Crystals of space group Imm2: minimum direct gap and lattice parameter c

Given: the minimum direct gap and lattice parameter c of 8 crystals of space group Imm2, as calculated with PBE+D3(BJ) in GPAW.

| crystal | minimum direct gap (eV) | c (Å) |
|---|---|---|
| Al2BAs2P | 0.593 | 5.390 |
| Ga3AsP2 | 1.224 | 5.557 |
| Al2GaAs2P | 1.733 | 5.604 |
| Al4GaAs5 | 1.488 | 5.673 |
| Al3SbAs2 | 1.093 | 5.822 |
| Al3Sb2As | 1.160 | 5.975 |
| AlB3P4 | 0.895 | 5.992 |
| AlB3As4 | 0.717 | 6.278 |

The largest minimum direct gap belongs to Al2GaAs2P, at 1.733 eV, and the smallest minimum direct gap to Al2BAs2P, at 0.593 eV. Sorting by lattice parameter c does not sort the crystals by minimum direct gap in any clear way. Averaged over the 3 crystals that contain boron, the minimum direct gap is 0.735 eV, against 1.340 eV for the others.